Here we look at 7 crystals that contain silver. Their formation energy, density and mean nearest-neighbour distance were calculated with optB88-vdW, using SIESTA, and are given in the table. The mean atomic mass column is simply worked out from each formula.

```
crystal     structure  formation energy (eV/atom)  density (g/cm³)  mean atomic mass (u)  mean nearest-neighbour distance (Å)
InAg9Sn2        P-6m2                        0.09              9.2                 110.3                                2.945
InAg9Sb2        P-6m2                        0.14              9.1                 110.8                                2.942
AgBiCl4          C2/m                       −1.13              4.8                  76.4                                2.752
NiCu2Ag        I4/mmm                        0.15              9.3                  73.4                                2.621
Mg2InAgSe4      I-42m                       −0.87              4.4                  73.4                                2.612
Cu7Ag           P-6m2                        0.07              9.0                  69.1                                2.575
CuAg3O2          R-3m                       −0.29              6.8                  69.9                                1.971
```

In general, the density and the formation energy go up together, although not in every case. One case that goes against this is InAg9Sn2 compared with InAg9Sb2. With a density of 9.2 g/cm³ against 9.1 g/cm³, InAg9Sn2 has the higher density, but its formation energy of 0.09 eV/atom is lower than the 0.14 eV/atom of InAg9Sb2.